Below are the minimum direct gap, mean nearest-neighbour distance and density of 6 crystals of space group I-42m that contain sulfur, obtained from PBE calculations in the unnamed plane-wave code.

| crystal | minimum direct gap (eV) | mean nearest-neighbour distance (Å) | density (g/cm³) |
|---|---|---|---|
| BaLi2GeS4 | 2.1 | 2.4332 | 3.192 |
| ZrHf2SnS8 | 1.3 | 2.5043 | 5.421 |
| Zr3HfS8 | 1.1 | 2.5195 | 4.684 |
| GaCd2CuS4 | 0.5 | 2.3897 | 4.504 |
| HfTi3S8 | 0.4 | 2.3834 | 4.162 |
| ZnAg2SnS4 | 0.2 | 2.4362 | 4.654 |

Ordered by density, the crystals fall roughly into the same order of mean nearest-neighbour distance. Compared with Zr3HfS8, ZrHf2SnS8 has a higher density (5.421 g/cm³ against 4.684 g/cm³) but a smaller mean nearest-neighbour distance (2.5043 Å against 2.5195 Å), contrary to the trend.